### Computed band gap and ionisation energy of films with (11-20) faces

The table below holds calculated values of band gap and ionisation energy for 10 films with (11-20) faces. All of them come from r2SCAN+rVV10 runs in the unnamed plane-wave code.

```json
[
  {"crystal": "InCuO2(11-20)", "crystal structure": "P6_3/mmc", "film": "8.4 Å", "band gap (eV)": 0.460, "ionisation energy (eV)": 4.51},
  {"crystal": "NaCoO2(11-20)", "crystal structure": "R-3m", "film": "8.7 Å", "band gap (eV)": 0.512, "ionisation energy (eV)": 3.70},
  {"crystal": "ZnInAsTe(11-20)", "crystal structure": "R3m", "film": "10.7 Å", "band gap (eV)": 1.139, "ionisation energy (eV)": 5.26},
  {"crystal": "Al2PN(11-20)", "crystal structure": "P3m1", "film": "10.5 Å", "band gap (eV)": 1.363, "ionisation energy (eV)": 5.18},
  {"crystal": "Si3Ge(11-20)", "crystal structure": "R3m", "film": "7.8 Å, H-capped", "band gap (eV)": 1.391, "ionisation energy (eV)": 4.79},
  {"crystal": "BaMg2As2(11-20)", "crystal structure": "P-3m1", "film": "11.2 Å", "band gap (eV)": 1.395, "ionisation energy (eV)": 4.12},
  {"crystal": "ScInN2(11-20)", "crystal structure": "–", "film": "7 Å, Sc at the surface", "band gap (eV)": 1.652, "ionisation energy (eV)": 4.74},
  {"crystal": "Cs2TiBr3Cl3(11-20)", "crystal structure": "R3m", "film": "7.4 Å", "band gap (eV)": 2.157, "ionisation energy (eV)": 6.80},
  {"crystal": "CaSnO3(11-20)", "crystal structure": "R-3", "film": "5.5 Å", "band gap (eV)": 2.795, "ionisation energy (eV)": 6.30},
  {"crystal": "LiNbO3(11-20)", "crystal structure": "R3c", "film": "7.7 Å", "band gap (eV)": 3.314, "ionisation energy (eV)": 7.49}
]
```

The table shows a tendency for the ionisation energy to increase with the band gap. Compare BaMg2As2(11-20) with ZnInAsTe(11-20): BaMg2As2(11-20) has the larger band gap (1.395 eV versus 1.139 eV) but the lower ionisation energy (4.12 eV versus 5.26 eV). InCuO2(11-20) shows the smallest band gap, 0.460 eV, and LiNbO3(11-20) the largest, 3.314 eV.